Calculations with ABINIT at the PBEsol level have now been completed for 11 crystals that contain magnesium, and the table gives their minimum direct gaps. As input, the calculations used structures previously relaxed with PBE. Mean atomic masses were taken from the formulas, not from the calculations.

| crystal | structure | mean atomic mass (u) | minimum direct gap (eV) |
|---|---|---|---|
| MgSiN2 | I-42d | 20.1 | 3.568 |
| Mg3N2O8 | P2_1/c | 17.6 | 5.066 |
| MgO | P6_3mc | 20.2 | 3.368 |
| MgS | P6_3mc | 28.2 | 3.213 |
| MgZn3O4 | Cm | 35.6 | 1.162 |
| Mg3Te2Se | P3m1 | 67.8 | 1.724 |
| MgSe | wurtzite | 51.6 | 2.410 |
| MgSiP2 | I-42d | 28.6 | 1.247 |
| MgSiO3 | R-3 | 20.1 | 5.735 |
| MgSnO3 | R-3 | 38.2 | 2.683 |
| MgSe | P6_3mc | 51.6 | 2.403 |

Looking across the table, minimum direct gap tends to fall as mean atomic mass rises, although the trend is not strict. For MgSe (wurtzite) and MgSiP2, things go the other way: MgSe (wurtzite) leads in mean atomic mass with 51.6 u against 28.6 u, but its minimum direct gap is larger, at 2.410 eV compared with 1.247 eV. For MgO and MgSiO3, the mean atomic mass is about the same (20.2 u, 20.1 u), while the minimum direct gap differs clearly (3.368 eV, 5.735 eV). For MgO 3.368 eV, MgS 3.213 eV, MgSe (P6_3mc) 2.403 eV, the minimum direct gap decreases steadily as one element moves down its group.